Computed minimum direct gap and effective hole mass for crystals that contain phosphorus

We ran PBE in FLEUR on 14 crystals that contain phosphorus. What came out is the minimum direct gap and effective hole mass you see in the table. The structures weren't relaxed with the same method. That was done beforehand with PBEsol. Everything is calculated except the mean atomic mass. That one you read off the formula.

| crystal | structure | minimum direct gap (eV) | mean atomic mass (u) | hole mass (mₑ) |
|---|---|---|---|---|
| AlGaInP3 | Imm2 | 1.5 | 50.74 | 0.242 |
| GaAlP2 | P-4m2 | 1.7 | 39.66 | 0.286 |
| Al3As2P | Imm2 | 1.6 | 43.63 | 0.278 |
| Li3P | P6/mmm | 1.6 | 12.95 | 0.674 |
| Al2InAsP2 | I-4m2 | 1.8 | 50.94 | 0.250 |
| GaB2P3 | I-4m2 | 0.5 | 30.71 | 0.257 |
| AlInAsP | Pmm2 | 1.1 | 61.92 | 0.189 |
| LiZnP | half-Heusler | 1.7 | 34.43 | 0.229 |
| Ga2BP3 | P3m1 | 0.9 | 40.53 | 0.246 |
| Ga2AsP | R3m | 1.0 | 61.34 | 0.146 |
| Li2SbPO6 | R-3 | 2.4 | 26.26 | 2.165 |
| Al3As2P | I-4m2 | 1.8 | 43.63 | 0.275 |
| LiMgP | half-Heusler | 2.5 | 20.74 | 0.392 |
| Al3AsP2 | I-4m2 | 1.9 | 36.30 | 0.314 |

Now compare the mean atomic mass with the effective hole mass. A higher mean atomic mass mostly comes with a smaller effective hole mass. Here's an exception. The mean atomic mass of Al3As2P (Imm2), 43.63 u, is higher than the 34.43 u of LiZnP. Even so, the effective hole mass of Al3As2P (Imm2) is larger: 0.278 mₑ, where LiZnP has 0.229 mₑ. Now group them. Crystals that contain lithium: 4 of them, mean effective hole mass 0.865 mₑ. All the others: mean effective hole mass 0.248 mₑ. Which crystal has the largest effective hole mass? That's Li2SbPO6, at 2.165 mₑ. The smallest belongs to Ga2AsP, at 0.146 mₑ.